The table below gives the density and volume per atom of 11 crystals of space group P4/mmm, as calculated with LDA in GPAW. The mean atomic mass given in the table is determined by the composition alone and does not derive from the calculations.

```
crystal,density (g/cm³),volume per atom (Å³),mean atomic mass (u)
AlMo,6.958,14.67,61.47
Al4Ni2CuAg,6.532,12.61,49.59
BaSrTi2O6,5.813,11.90,41.67
NaTaS2O,5.302,17.79,56.81
ZnAlRh2,9.654,12.82,74.55
Mn9Fe2Pt,10.654,10.41,66.77
Fe2CoNi,9.432,10.09,57.33
LaPbB12,5.611,10.06,33.99
K2TaNbS6,4.176,21.65,54.44
BaSrHf2O6,8.177,13.77,67.79
BaSrZr2O6,6.015,13.90,50.34
```

Crystals with a higher density tend, on the whole, to have a higher mean atomic mass as well. Compare Al4Ni2CuAg and NaTaS2O: the density is higher for Al4Ni2CuAg (6.532 g/cm³ against 5.302 g/cm³), whereas the mean atomic mass of Al4Ni2CuAg is lower (49.59 u against 56.81 u). This does not follow the tendency. NaTaS2O is less dense than Al4Ni2CuAg despite its heavier atoms. The reason is the larger space each atom occupies in NaTaS2O, 17.79 Å³ as opposed to 12.61 Å³. BaSrTi2O6 and K2TaNbS6 also run counter to the general trend: with 5.813 g/cm³ against 4.176 g/cm³, BaSrTi2O6 has the higher density, while its mean atomic mass (41.67 u) is lower than that of K2TaNbS6 (54.44 u). Although its atoms are heavier, K2TaNbS6 is the less dense of the two, because they take up more room: 21.65 Å³ per atom against 11.90 Å³ for BaSrTi2O6. Down one group of the periodic table, with all other elements unchanged, the density rises steadily: BaSrTi2O6 5.813 g/cm³, BaSrZr2O6 6.015 g/cm³, BaSrHf2O6 8.177 g/cm³.